# Distance to the site's neighbours and density of states near the Fermi level for a set of selenium-doped crystals

The table below lists the distance to the site's neighbours and density of states near the Fermi level of 15 selenium-doped crystals, as calculated with PBE in VASP.

\begin{tabular}{lrrrr}
\hline
crystal & crystal structure & defect & mean distance to neighbours (Å) & DOS within 0.4 eV of the Fermi level (states/eV per atom) \\
\hline
InN & rock salt & Se-doped, cell of 32 atoms & 2.607 & 0.054 \\
AlGaPN & Pmm2 & Se-doped, cell of 32 atoms & 2.449 & 0.070 \\
B13C2 & R-3m & Se-doped, cell of 30 atoms & 1.863 & 0.087 \\
Ga3Sb2As & P3m1 & Se-doped, cell of 24 atoms & 2.670 & 0.119 \\
GaInSbAs & R3m & Se-doped, cell of 28 atoms & 2.776 & 0.157 \\
AlB4Sb5 & R3m & Se-doped, cell of 30 atoms & 2.276 & 0.183 \\
CuAgAs2Te2 & Pmn2\_1 & Se-doped, cell of 24 atoms & 2.593 & 0.234 \\
LaTe3 & – & Se-doped, sheet, cell of 32 atoms & 3.201 & 0.256 \\
MgAgSb & P4/nmm & Se-doped, cell of 24 atoms & 3.068 & 0.275 \\
PdAs2 & Pa-3 & Se-doped, cell of 24 atoms & 2.550 & 0.291 \\
CuSi2P3 & P3m1 & Se-doped, cell of 24 atoms & 2.555 & 0.387 \\
MoP & WC type & Se-doped, +2\% biaxial strain in the (0001) plane, cell of 36 atoms & 2.537 & 0.441 \\
ScS & R-3m & Se-doped, +3\% biaxial strain in the (111) plane, cell of 32 atoms & 2.759 & 0.575 \\
TaC & WC type & Se-doped, cell of 36 atoms & 2.507 & 0.619 \\
CsMn2P2 & I4/mmm & Se-doped, cell of 25 atoms & 2.400 & 0.694 \\
\hline
\end{tabular}

At the extremes of the table are Se-doped CsMn2P2, whose density of states near the Fermi level of 0.694 states/eV per atom is the highest density of states near the Fermi level listed, and Se-doped InN, whose density of states near the Fermi level of 0.054 states/eV per atom is the lowest density of states near the Fermi level. No clear relation between the distance to the site's neighbours and the density of states near the Fermi level is evident in this table. The 3 crystals that contain gallium have a mean density of states near the Fermi level of 0.115 states/eV per atom, compared with 0.341 states/eV per atom for the remainder. For Se-doped PdAs2 and Se-doped TaC the distance to the site's neighbours is practically the same (2.550 Å and 2.507 Å), whereas the density of states near the Fermi level is not (0.291 states/eV per atom and 0.619 states/eV per atom).